## Maximum atomic spin moment and maximum gap near the Fermi level for a set of point defects in crystals that contain tin

The table lists the maximum atomic spin moment and maximum gap near the Fermi level of 9 point defects in crystals that contain tin, calculated with PBE in SIESTA 5.4.2. The geometries used here had been relaxed with PBEsol.

```json
[
  {"crystal": "Mg2SiSnN4", "crystal structure": "I-4", "defect": "Mg vacancy (site 1 of 2), cell of 31 atoms", "max. spin moment of an atom (μB)": 0.5, "max. gap near the Fermi level (eV)": 1.54},
  {"crystal": "SiGe3Sn2N8", "crystal structure": "Pm", "defect": "Ge vacancy (site 3 of 3), cell of 27 atoms", "max. spin moment of an atom (μB)": 0.8, "max. gap near the Fermi level (eV)": 0.27},
  {"crystal": "Mg2GeSnO6", "crystal structure": "R3", "defect": "Bi-doped, cell of 40 atoms", "max. spin moment of an atom (μB)": 0.2, "max. gap near the Fermi level (eV)": 1.34},
  {"crystal": "Zn4SiSnO8", "crystal structure": "I-4", "defect": "Li-doped, cell of 28 atoms", "max. spin moment of an atom (μB)": 0.1, "max. gap near the Fermi level (eV)": 2.11},
  {"crystal": "SiGeSnN4", "crystal structure": "Cc", "defect": "Ga-doped, cell of 28 atoms", "max. spin moment of an atom (μB)": 0.1, "max. gap near the Fermi level (eV)": 1.81},
  {"crystal": "SiSnSe2S2", "crystal structure": "C2", "defect": "10% Cl", "max. spin moment of an atom (μB)": 0.3, "max. gap near the Fermi level (eV)": 0.92},
  {"crystal": "SnPbB2O6", "crystal structure": "R-3", "defect": "B vacancy, cell of 39 atoms", "max. spin moment of an atom (μB)": 0.2, "max. gap near the Fermi level (eV)": 2.88},
  {"crystal": "MgZnSn2O6", "crystal structure": "R3", "defect": "Bi-doped, cell of 40 atoms", "max. spin moment of an atom (μB)": 0.2, "max. gap near the Fermi level (eV)": 1.00},
  {"crystal": "GeSnO4", "crystal structure": "Pmn2_1", "defect": "Ge vacancy, cell of 23 atoms", "max. spin moment of an atom (μB)": 0.7, "max. gap near the Fermi level (eV)": 0.92}
]
```

As a rule, though with exceptions, the crystals with a larger maximum gap near the Fermi level have a smaller maximum atomic spin moment. The Mg vacancy in Mg2SiSnN4 and Bi-doped MgZnSn2O6 run against this tendency: the Mg vacancy in Mg2SiSnN4 has the larger maximum gap near the Fermi level (1.54 eV against 1.00 eV), yet its maximum atomic spin moment is larger (0.5 μB against 0.2 μB).